Ionisation energy, surface energy and electron affinity across films that contain calcium

Below are the ionisation energy, surface energy and electron affinity of 17 films that contain calcium, all computed with PBE using Quantum ESPRESSO.

| crystal | crystal structure | film | ionisation energy (eV) | surface energy (J/m²) | electron affinity (eV) |
|---|---|---|---|---|---|
| CaZrO3(100) | Pnma | 8.7 Å | 6.01 | 1.157 | 2.3 |
| SrCa2MgPb2(100) | Pmn2_1 | 7.6 Å | 3.42 | 0.538 | 3.4 |
| CaCl2(010) | Pnnm | 9.7 Å | 7.84 | 0.234 | 2.6 |
| SrCaTi2O6(100) | I-42m | 10.9 Å | 6.20 | 0.810 | 3.6 |
| CaSO4(110) | F-43m | 9.1 Å | 6.63 | 0.385 | 2.6 |
| BaCaF4(11-20) | R-3m | 4.2 Å | 6.86 | 0.297 | 1.2 |
| CaV2O6(010) | C2/m | 5.5 Å | 7.45 | 0.291 | 4.7 |
| CaSeO3(110) | Pnma | 7.8 Å | 6.07 | 0.405 | 2.0 |
| CaMg2Sb2(0001) | P-3m1 | 15.2 Å | 3.94 | 0.508 | 2.8 |
| CaHfO2F2(11-20) | R3m | 7.4 Å | 5.68 | 0.667 | 1.6 |
| CaO(110) | rock salt | 8.6 Å | 3.54 | 1.503 | 1.6 |
| CaMoO4(001) | I4_1/a | 8.7 Å | 7.50 | 0.380 | 4.2 |
| CaZnF4(001) | I4_1/a | 8.4 Å | 8.33 | 0.397 | 3.3 |
| SrCa2F6(110) | Immm | 9.8 Å | 7.85 | 0.342 | 1.4 |
| CaGa2P2(11-20) | P6_3/mmc | 7.7 Å | 3.67 | 0.814 | 3.6 |
| CaH2(100) | Pnma | 5.9 Å | 5.50 | 0.547 | 2.3 |
| CaZrPN(11-20) | R3m | 5.3 Å | 4.06 | 1.040 | 2.9 |

The surface energy ranges from 0.234 J/m² for CaCl2(010) to 1.503 J/m² for CaO(110). Surface energy and ionisation energy mostly run opposite: a higher surface energy usually comes with a lower ionisation energy. Not all crystals follow this. CaZrO3(100) has a higher surface energy than SrCa2MgPb2(100) (1.157 J/m² against 0.538 J/m²) but a higher ionisation energy (6.01 eV against 3.42 eV). Compare SrCaTi2O6(100) and CaGa2P2(11-20): nearly equal surface energy (0.810 J/m², 0.814 J/m²), clearly different ionisation energy (6.20 eV, 3.67 eV).